This table gives calculated density, band gap and volume per atom of 10 crystals that contain hydrogen. The calculations were done with r2SCAN in VASP. The mean atomic mass is not a calculated result. It follows from the chemical formula.

| crystal | density (g/cm³) | band gap (eV) | volume per atom (Å³) | mean atomic mass (u) |
|---|---|---|---|---|
| Ta2H (C2/m) | 15.8 | 0.00 | 12.7 | 121 |
| CsH (P6_3/mmc) | 2.8 | 3.20 | 39.2 | 67 |
| CsH (zinc blende) | 2.6 | 3.15 | 42.7 | 67 |
| CsH (rock salt) | 3.4 | 2.66 | 32.6 | 67 |
| Nb2H3 (P-3m1) | 7.2 | 0.00 | 8.7 | 38 |
| BaH4 (C2/m) | 3.7 | 2.90 | 12.9 | 28 |
| LaH3O3 (P6_3) | 4.5 | 4.37 | 10.1 | 27 |
| ZrH3 (Cu3Au type) | 5.2 | 0.00 | 7.5 | 24 |
| ZnH4C4O4 (C2) | 2.1 | 5.54 | 10.8 | 14 |
| H3OF (Pnma) | 1.7 | 7.62 | 7.5 | 8 |

For most crystals, the higher the density, the smaller the band gap. Compare LaH3O3 and CsH (zinc blende). With 4.5 g/cm³, the density of LaH3O3 is higher than the 2.6 g/cm³ of CsH (zinc blende), yet its band gap, 4.37 eV, is larger than 3.15 eV.